# Minimum direct gap and volume per atom in a set of crystals that contain zirconium

The table below gives the minimum direct gap and volume per atom of 12 crystals that contain zirconium, calculated with r2SCAN+rVV10 in VASP.

```
crystal             minimum direct gap (eV)  volume per atom (Å³)
Zr2HfSnSe8 (C2/m)                     0.876                 25.95
ZrO2 (P2_1/c)                         4.193                 11.70
ZrTiPb2O6 (P4/mmm)                    2.019                 13.27
ZrS2 (R-3m)                           1.845                 25.01
Ba2ZrTiO6 (P4mm)                      2.899                 13.83
Zr2SeS3 (P3m1)                        1.034                 23.47
Mg4ZrN4 (P-43m)                       3.466                 13.06
ZrSe3 (P2_1/m)                        0.896                 24.13
ZrI2 (Pmn2_1)                         0.403                 32.32
MgZrN2 (R-3m)                         2.460                 11.39
SrZrO3 (P4mm)                         4.220                 14.24
PbZrO3 (R3m)                          3.469                 14.60
```

At 32.32 Å³, the volume per atom of ZrI2 is the largest in the set. At the other end is MgZrN2, with 11.39 Å³. On the whole, the minimum direct gap and the volume per atom move in opposite directions: a larger minimum direct gap mostly goes with a smaller volume per atom. Compare SrZrO3 with MgZrN2: the minimum direct gap is 4.220 eV for SrZrO3 and 2.460 eV for MgZrN2, so SrZrO3 has the larger minimum direct gap. Its volume per atom, however, is larger, 14.24 Å³ against 11.39 Å³. Of the crystals listed, 5 contain oxygen. Their mean volume per atom is 13.53 Å³, compared with 22.19 Å³ for the others.